### Computed shear modulus, Debye temperature and elastic constant C12 for a set of crystals of four elements

Below we give the shear modulus, Debye temperature and elastic constant C12 for 15 crystals of four elements, as calculated with PBEsol in GPAW.

| crystal | structure | shear modulus (GPa) | elastic Debye temperature (K) | C12 (GPa) |
|---|---|---|---|---|
| ZrNbCN | P4/mmm | 191 | 732.12 | 232.12 |
| Ba2YTaO6 | Fm-3m | 87 | 469.16 | 73.58 |
| LuCoCuP2 | I-4m2 | 80 | 420.57 | 82.47 |
| NbAlCoRu | P4mm | 80 | 427.67 | 189.08 |
| Mg4TiSnO8 | F-43m | 75 | 630.46 | 118.39 |
| GeSnTeSe | R3m | 30 | 243.14 | 22.45 |
| Al3BiSbAs | P3m1 | 28 | 263.75 | 35.54 |
| Zn2AlAgS4 | I-42m | 28 | 321.78 | 65.52 |
| K2NaRhF6 | Fm-3m | 23 | 339.42 | 17.75 |
| MgZnCdS3 | P3m1 | 21 | 284.31 | 49.17 |
| Zn3Hg3Se2S4 | P3m1 | 21 | 211.37 | 49.34 |
| Cs2CdPbF6 | Fm-3m | 20 | 225.59 | 29.35 |
| CaLiAlAg | F-43m | 14 | 234.17 | 41.06 |
| Cs2InAgCl6 | Fm-3m | 12 | 188.96 | 23.71 |
| Cs2MnHgF6 | Fm-3m | 6 | 128.66 | 8.84 |

The shear modulus and the Debye temperature follow a common trend: where the shear modulus is higher, the Debye temperature is usually higher too. GeSnTeSe and K2NaRhF6 illustrate a departure: the shear modulus is 30 GPa for GeSnTeSe and 23 GPa for K2NaRhF6, but the Debye temperature of GeSnTeSe (243.14 K) is lower than that of K2NaRhF6 (339.42 K). The table spans shear modulus values between 6 GPa, for Cs2MnHgF6, and 191 GPa, for ZrNbCN.